The following table holds calculated volume per atom, formation energy and density for 16 crystals of space group P-4m2. The calculations used PBEsol and were run in VASP 6.6.1. Mean atomic masses are given by the formula of each crystal and are not calculated results.

| crystal | volume per atom (Å³) | mean atomic mass (u) | formation energy (eV/atom) | density (g/cm³) |
|---|---|---|---|---|
| Hg4Te3Se | 33.19 | 158.0 | -0.148 | 7.91 |
| GeSn2Pb4C | 30.98 | 143.9 | 0.680 | 7.71 |
| La2CuRhSb4 | 24.35 | 116.4 | -0.782 | 7.94 |
| InAgS2 | 23.80 | 71.7 | -0.422 | 5.00 |
| YCuS2 | 22.42 | 54.1 | -1.205 | 4.01 |
| Hf2AgSb3 | 22.05 | 138.4 | -0.386 | 10.42 |
| AgGaS2 | 20.88 | 60.4 | -0.493 | 4.81 |
| ZrTlCuN2 | 17.63 | 77.4 | -0.354 | 7.29 |
| Mn2AgAuAs2 | 16.65 | 94.1 | 0.130 | 9.39 |
| ZrTiCo2P2 | 14.03 | 53.2 | -1.058 | 6.29 |
| Mn3In2Co3 | 13.57 | 71.4 | 0.201 | 8.74 |
| FeCoNi3Pt3 | 12.45 | 109.5 | -0.098 | 14.60 |
| Mn2FeNi4Pd | 11.64 | 63.4 | 0.009 | 9.04 |
| Fe3Co3Pb2C2 | 11.34 | 78.3 | 0.189 | 11.46 |
| Zr2HfGeO8 | 10.80 | 46.8 | -2.986 | 7.19 |
| ScBN2 | 9.57 | 20.9 | -0.832 | 3.63 |

The formation energy ranges from -2.986 eV/atom for Zr2HfGeO8 to 0.680 eV/atom for GeSn2Pb4C. As a tendency, the density is higher in those crystals whose formation energy is higher.

Compare GeSn2Pb4C and Hf2AgSb3: the first has the higher formation energy, 0.680 eV/atom against -0.386 eV/atom, but its density is lower, 7.71 g/cm³ against 10.42 g/cm³. Taking the 3 crystals that contain zirconium as a group, their mean formation energy is -1.466 eV/atom, against -0.243 eV/atom for all others.